This section reports calculated density, minimum optical phonon frequency, Young's modulus and maximum zone-centre phonon frequency without LO shift for 16 crystals that contain tin. All values were obtained with PBE as implemented in VASP.

| crystal | structure | density (g/cm³) | min. optical phonon at Γ (cm⁻¹) | Young's modulus (GPa) | max. phonon at Γ, no LO shift (cm⁻¹) |
|---|---|---|---|---|---|
| WSn2 | P6_222 | 11.7 | 73.61 | 168.96 | 204.9 |
| CoRu2Sn | Heusler | 10.6 | 164.86 | 179.97 | 215.6 |
| ZrHfNi2Sn2 | R3m | 9.0 | 109.47 | 187.35 | 223.0 |
| Hf2Sn2PI | P4mm | 9.2 | 54.70 | 85.42 | 229.8 |
| GeSnS2 | Cm | 4.5 | 73.09 | 53.73 | 236.6 |
| Ge3Sn | P-4m2 | 5.2 | 64.29 | 83.14 | 243.5 |
| Si4GeSn | Imm2 | 3.6 | 77.31 | 120.32 | 445.7 |
| Si3Sn | R3m | 3.5 | 76.72 | 112.50 | 456.6 |
| Ba2SnPbO6 | P4/mmm | 7.4 | 71.69 | 177.77 | 588.5 |
| SnO2 | Pa-3 | 7.2 | 97.01 | 251.97 | 606.8 |
| Sn3N4 | Fd-3m | 7.2 | 99.94 | 234.83 | 699.8 |
| BaSrTiSnO6 | Pmmm | 6.0 | -261.24 | 230.48 | 727.9 |
| HfSi2SnO8 | Cmmm | 6.5 | 92.66 | 320.48 | 827.9 |
| Si2GeSnO8 | Pmmm | 5.4 | -35.30 | 324.61 | 879.6 |
| Si3SnC4 | R3m | 4.4 | 113.15 | 339.34 | 888.8 |
| SnSiO4 | I4_1/amd | 5.3 | 132.89 | 218.82 | 954.1 |

- A higher maximum zone-centre phonon frequency without LO shift mostly goes together with a higher Young's modulus in this table.
- The tendency does not hold for Si3Sn and ZrHfNi2Sn2: with 456.6 cm⁻¹ the maximum zone-centre phonon frequency without LO shift of Si3Sn is higher than the 223.0 cm⁻¹ of ZrHfNi2Sn2, while the Young's modulus of Si3Sn, 112.50 GPa, is lower than that of ZrHfNi2Sn2, 187.35 GPa.
- Another exception is found for GeSnS2 and WSn2. Although GeSnS2 has the higher maximum zone-centre phonon frequency without LO shift, at 236.6 cm⁻¹ against 204.9 cm⁻¹, its Young's modulus of 53.73 GPa is lower than the 168.96 GPa obtained for WSn2.
- The Young's modulus ranges from 53.73 GPa for GeSnS2 to 339.34 GPa for Si3SnC4.

In the phonon table, a negative frequency denotes an imaginary frequency, which indicates that the structure is not stable in this form.